For 12 films that contain bromine, ionisation energy, band gap, electron affinity and surface energy were calculated with PBE, using Quantum ESPRESSO 7.5. The results are tabulated below.

| crystal | crystal structure | film | ionisation energy (eV) | band gap (eV) | electron affinity (eV) | surface energy (J/m²) |
|---|---|---|---|---|---|---|
| CuBr(110) | zinc blende | 12.1 Å | 5.197 | 1.16 | 4.0 | -0.1 |
| CuAgBr2(11-20) | P3m1 | 8.3 Å | 5.285 | 1.29 | 4.0 | 0.0 |
| Hg2PBr(11-20) | R3m | 4.3 Å | 5.831 | 2.03 | 3.8 | 0.0 |
| Cs2SnI4Br2(101) | I4/mmm | 20.5 Å | 5.684 | 0.56 | 5.1 | 0.0 |
| Cu3I2Br(100) | Imm2 | 4.2 Å | 4.668 | 1.77 | 2.9 | 0.1 |
| LiCuHBr(11-20) | R3m | 5.6 Å | 5.138 | 2.37 | 2.8 | 0.1 |
| KBr(001) | rock salt | 6.7 Å | 6.033 | 4.38 | 1.7 | 0.1 |
| SrBr2(100) | Pnma | 11.5 Å | 6.789 | 4.44 | 2.4 | 0.1 |
| Li2AgBr3(010) | C2/m | 12.0 Å | 5.948 | 2.57 | 3.4 | 0.2 |
| PbSbBrO2(100) | I4mm | 3.9 Å | 5.658 | 2.58 | 3.1 | 0.2 |
| K5BrCl4(11-20) | R-3m | 9.1 Å | 5.624 | 4.04 | 1.6 | 0.2 |
| K6BrCl5(110) | P2/m | 11.8 Å | 5.290 | 3.34 | 1.9 | 0.4 |

As a rule, the electron affinity is smaller in crystals whose band gap is larger. The tendency does not hold for SrBr2(100) and K5BrCl4(11-20). Despite a larger band gap (4.44 eV against 4.04 eV), SrBr2(100) has a larger electron affinity, 2.4 eV against 1.6 eV. Li2AgBr3(010) is also an exception: it has the larger band gap (2.57 eV against 1.77 eV for Cu3I2Br(100)), yet its electron affinity is larger, at 3.4 eV against 2.9 eV. For the 3 crystals that contain potassium, the mean band gap comes to 3.92 eV. The other crystals give 2.09 eV.